The values below are maximum instantaneous d-shell moment and maximum lasting d-shell moment of 7 crystals that contain gallium, computed with PBEsol+DMFT as implemented in w2dynamics. The crystal structures were relaxed beforehand with a different method, r2SCAN. The DMFT results are for the paramagnetic state at 600 K.

\begin{tabular}{lrrr}
\hline
crystal & structure & max. instantaneous moment of a d shell (μB) & max. lasting moment of a d shell (μB) \\
\hline
GaCu2AgSe4 & I-42m & 0.27 & 0.0 \\
Zr6Ga2Ni & P-62m & 1.07 & 0.0 \\
Ga4Co6Ge3Sn & C2 & 1.37 & 0.2 \\
Ti3GaC2 & P6\_3/mmc & 1.53 & 0.1 \\
GaFe5 & Cmmm & 2.56 & 2.2 \\
Mn5Al4Ga & P4/mmm & 3.01 & 2.6 \\
TiMn2Ga5 & I4/mmm & 3.09 & 2.7 \\
\hline
\end{tabular}

In this table, maximum lasting d-shell moment and maximum instantaneous d-shell moment tend to rise together. Against this tendency, Ga4Co6Ge3Sn combines a larger maximum lasting d-shell moment than Ti3GaC2 (0.2 μB against 0.1 μB) with a maximum instantaneous d-shell moment that is smaller (1.37 μB against 1.53 μB).